The following table lists 9 films with (11-20) faces that contain phosphorus together with their electron affinity, minimum direct gap and ionisation energy, values that were obtained from LDA calculations carried out in SIESTA 5.4.2. Before these calculations were carried out, the crystal structures had been relaxed with a different method, PBE.

```
crystal            crystal structure   film  electron affinity (eV)  minimum direct gap (eV)  ionisation energy (eV)
Ga2AsP(11-20)                    R3m  6.0 Å                   4.945                     0.59                     5.3
In4AsP2N(11-20)                  R3m  6.1 Å                   4.564                     0.59                     5.0
K4BeAsP(11-20)                   R3m  5.7 Å                   0.745                     0.96                     1.7
Li2Zn2AsP(11-20)                 R3m  6.2 Å                   3.626                     1.10                     4.4
Ga3SbAsP(11-20)                 P3m1  8.2 Å                   4.027                     1.13                     5.0
Ga5SbAs2P2(11-20)                R3m  8.1 Å                   4.113                     1.24                     5.1
Al2PN(11-20)                    P3m1  5.2 Å                   4.184                     1.52                     5.5
Ga2In3AsP4(11-20)                R3m  4.1 Å                   3.705                     1.96                     5.5
Al2InP2N(11-20)                 P3m1  3.7 Å                   3.817                     2.12                     5.8
```

The 3 crystals that contain indium have a mean minimum direct gap of 1.56 eV, while the remaining ones have a mean of 1.09 eV. There is a general tendency for the ionisation energy to increase along with the minimum direct gap: a larger minimum direct gap usually goes together with a higher ionisation energy. The comparison between Li2Zn2AsP(11-20) and Ga2AsP(11-20) does not fit this picture. The minimum direct gap of Li2Zn2AsP(11-20) is 1.10 eV, larger than the 0.59 eV of Ga2AsP(11-20), but the ionisation energy of Li2Zn2AsP(11-20) is lower, at 4.4 eV compared with 5.3 eV.